Calculated mean nearest-neighbour distance, density, elastic constant C11 and transverse speed of sound for crystals that contain tungsten

Mean nearest-neighbour distance, density, elastic constant C11 and transverse speed of sound of 8 crystals that contain tungsten, from PBEsol calculations in Quantum ESPRESSO.

| crystal | structure | mean nearest-neighbour distance (Å) | density (g/cm³) | C11 (GPa) | transverse speed of sound (km/s) |
|---|---|---|---|---|---|
| WO3 | P4/nmm | 1.8340 | 6.904 | 349.47 | 3.79 |
| WS2 | Fd-3m | 2.4136 | 8.180 | 162.69 | 2.69 |
| NbV2W | Heusler | 2.6696 | 10.732 | 329.37 | 1.96 |
| VWN2 | P-6m2 | 2.1036 | 11.778 | 703.82 | 4.54 |
| WN | wurtzite | 1.9887 | 14.202 | 382.33 | 2.33 |
| PtWGe2 | Heusler | 2.6833 | 14.631 | 355.29 | 2.31 |
| IrWGe2 | Heusler | 2.6560 | 15.005 | 387.76 | 2.16 |
| NiW3 | Cu3Au type | 2.7295 | 17.616 | 344.58 | 2.28 |

Of all entries, VWN2 has the highest transverse speed of sound and NbV2W the lowest transverse speed of sound, with 4.54 km/s and 1.96 km/s. Mean nearest-neighbour distance tends to fall as transverse speed of sound rises in this table. Against the trend, PtWGe2 has a higher transverse speed of sound than IrWGe2, 2.31 km/s against 2.16 km/s, while its mean nearest-neighbour distance of 2.6833 Å is larger than the 2.6560 Å of IrWGe2.